## Computed volume per atom and formation energy for a set of crystals of space group P3m1

Below we give the volume per atom and formation energy for 10 crystals of space group P3m1, as calculated with PBE in VASP. The mean atomic mass column reflects the composition only and is not a result of the calculations.

| crystal | volume per atom (Å³) | mean atomic mass (u) | formation energy (eV/atom) |
|---|---|---|---|
| NaCoCuS2 | 17.2 | 42 | -0.481 |
| InAu2PdSn | 21.6 | 147 | -0.216 |
| MgZn4SnO6 | 13.3 | 42 | -1.531 |
| ZrHf3Nb2N6 | 11.4 | 75 | -1.519 |
| Si9Sn7 | 26.3 | 68 | 0.195 |
| HfWC | 14.1 | 125 | -0.451 |
| Mg2Zn2TeS3 | 23.9 | 50 | -0.902 |
| Ge4SnPb3 | 32.5 | 129 | 0.224 |
| Li18Si3Pb5 | 18.2 | 48 | -0.249 |
| TiTa4WC6 | 10.9 | 86 | -0.562 |

Ge4SnPb3 has the largest volume per atom in the table (32.5 Å³), and TiTa4WC6 has the smallest volume per atom (10.9 Å³). A larger volume per atom mostly goes with a higher formation energy in this set. The trend does not hold for Mg2Zn2TeS3 and HfWC. Although the volume per atom of Mg2Zn2TeS3 is larger (23.9 Å³ against 14.1 Å³), its formation energy is lower (-0.902 eV/atom against -0.451 eV/atom).